## Computed maximum atomic spin moment, degree of spin polarisation near the Fermi level and density of states near the Fermi level for crystals of space group Cmmm

For 13 crystals of space group Cmmm, we calculate the maximum atomic spin moment, degree of spin polarisation near the Fermi level and density of states near the Fermi level with revPBE, running the calculations in SIESTA, and collect the results in the table below. The atomic positions and cell shapes are relaxed beforehand with PBE. One column, the mean atomic mass, stands apart: the formula determines it, not the calculations.

```
crystal   mean atomic mass (u)  max. spin moment of an atom (μB)  degree of spin polarisation (%)  DOS within 0.2 eV of the Fermi level (states/eV per atom)
Mn2AlB2                     32                               0.4                            35.74                                                      0.498
TiRuO4                      35                               0.9                            37.40                                                      0.573
TiVO4                       27                               1.0                            99.96                                                      0.486
VGeO4                       31                               1.0                            97.25                                                      0.434
HfVO4                       49                               1.0                           100.00                                                      0.488
AlFe2B2                     32                               1.4                             4.11                                                      0.310
Co3Rh                       70                               1.8                            60.99                                                      1.285
MnFe2                       56                               2.3                            52.47                                                      1.071
MnFe3Co2                    57                               2.7                            27.39                                                      0.713
Fe5Pt2Ru                    96                               2.8                            13.93                                                      1.303
Fe3Co2Ni                    57                               2.8                            71.62                                                      0.959
Fe3Co2Pt                    80                               2.9                            71.56                                                      0.915
Fe3Co2Pd                    65                               3.0                            71.56                                                      0.916
```

The highest density of states near the Fermi level belongs to Fe5Pt2Ru (1.303 states/eV per atom) and the lowest to AlFe2B2 (0.310 states/eV per atom). Crystals with a higher mean atomic mass mostly have a higher density of states near the Fermi level as well.

Compare Fe3Co2Pt with MnFe2. The mean atomic mass is higher for Fe3Co2Pt, 80 u against 56 u, and still the density of states near the Fermi level of Fe3Co2Pt is lower: 0.915 states/eV per atom against 1.071 states/eV per atom. The density of states near the Fermi level drops steadily down the group, as the series Fe3Co2Ni 0.959 states/eV per atom, Fe3Co2Pd 0.916 states/eV per atom, Fe3Co2Pt 0.915 states/eV per atom shows. The mean density of states near the Fermi level reaches 0.495 states/eV per atom in the 4 crystals that contain oxygen and 0.886 states/eV per atom in the remaining crystals.